### Computed values of formation energy and density for crystals of three elements

The table below lists the formation energy and density of 9 crystals of three elements, calculated with PBEsol in GPAW.

| crystal | formation energy (eV/atom) | density (g/cm³) |
|---|---|---|
| Li6Ga5Cd (P3m1) | -0.33 | 4.54 |
| MgZnSe2 (Imma) | -0.82 | 5.33 |
| Al3CoCu2 (P4/mmm) | -0.35 | 5.96 |
| MoSiGe (Fdd2) | -0.31 | 7.74 |
| InNiAg (P3m1) | -0.02 | 9.80 |
| NbCo6Mo (P-6m2) | -0.17 | 9.94 |
| RbKHg7 (P3m1) | -0.22 | 9.97 |
| TaSiGe (P3_212) | -0.43 | 10.33 |
| Ta4Nb2N3 (Cm) | -1.07 | 13.37 |

InNiAg shows the highest formation energy, -0.02 eV/atom, whereas Ta4Nb2N3 shows the lowest, -1.07 eV/atom. No clear relation between the formation energy and the density is apparent in this table.